What follows is a set of 10 films that contain manganese, with the work function and net spin moment per atom of each worked out by calculation with LDA in CP2K. Before any of these values were calculated, the structures were relaxed using PBEsol.

<table>
<tr><th>crystal</th><th>crystal structure</th><th>film</th><th>work function (eV)</th><th>net moment per atom (μB)</th></tr>
<tr><td>MnCoGe(11-20)</td><td>P6_3/mmc</td><td>4.0 Å</td><td>4.5</td><td>1.407</td></tr>
<tr><td>MnGe(001)</td><td>P2_13</td><td>9.4 Å</td><td>4.2</td><td>1.119</td></tr>
<tr><td>MnZnSe2(10-10)</td><td>P-3m1</td><td>9.8 Å</td><td>5.0</td><td>1.213</td></tr>
<tr><td>MnFe2Co(110)</td><td>P4mm</td><td>3.9 Å</td><td>4.2</td><td>2.727</td></tr>
<tr><td>MnCrTe2(11-20)</td><td>P-3m1</td><td>8.2 Å</td><td>4.4</td><td>1.907</td></tr>
<tr><td>Ti8Mn4C3O3(110)</td><td>–</td><td>7 Å, Mn at the surface</td><td>3.1</td><td>0.654</td></tr>
<tr><td>MgMn2InGe2(100)</td><td>–</td><td>8 Å, In at the surface</td><td>4.6</td><td>0.885</td></tr>
<tr><td>MnFe2Ni3(001)</td><td>P2/m</td><td>6.1 Å</td><td>4.9</td><td>1.814</td></tr>
<tr><td>Mn2CdSi(110)</td><td>P4/mmm</td><td>3.9 Å</td><td>4.4</td><td>1.649</td></tr>
<tr><td>MnSi(001)</td><td>P2_13</td><td>9.0 Å</td><td>4.3</td><td>0.777</td></tr>
</table>

The work function and the net spin moment per atom show no clear relation to each other here. Of all the crystals here, MnZnSe2(10-10) has the largest work function, at 5.0 eV, and Ti8Mn4C3O3(110) the smallest work function, at 3.1 eV.